The table below collects the volume per atom, minimum optical phonon frequency and Fermi velocity for 9 crystals of two elements. Every value comes from a rev-vdW-DF2 calculation carried out in Quantum ESPRESSO.

```
crystal,structure,volume per atom (Å³),min. optical phonon at Γ (cm⁻¹),mean Fermi velocity (×10⁵ m/s)
YIn3,Cu3Au type,24.25,91.91,7.45
TiS2,CdI2 type,18.82,146.65,2.88
TiTe2,CdI2 type,26.66,99.53,4.18
ZrTe2,CdI2 type,29.90,99.85,4.83
YPt3,Cu3Au type,17.14,118.62,4.13
TiSe2,CdI2 type,21.55,138.16,3.78
ZrSe2,fluorite,23.58,119.63,3.27
InCd3,Cu3Au type,22.83,56.49,13.77
AuO2,R-3m,12.74,336.54,2.24
```

As a rule, though not without exceptions, the crystals whose Fermi velocity is higher are those whose minimum optical phonon frequency is lower. Set against TiTe2, ZrTe2 breaks the pattern: with 4.83 ×10⁵ m/s its Fermi velocity is higher than the 4.18 ×10⁵ m/s of TiTe2, but with 99.85 cm⁻¹ its minimum optical phonon frequency is higher than the 99.53 cm⁻¹ of TiTe2. The minimum optical phonon frequency decreases throughout the series TiS2 146.65 cm⁻¹, TiSe2 138.16 cm⁻¹, TiTe2 99.53 cm⁻¹, in which only one element changes, going down its group.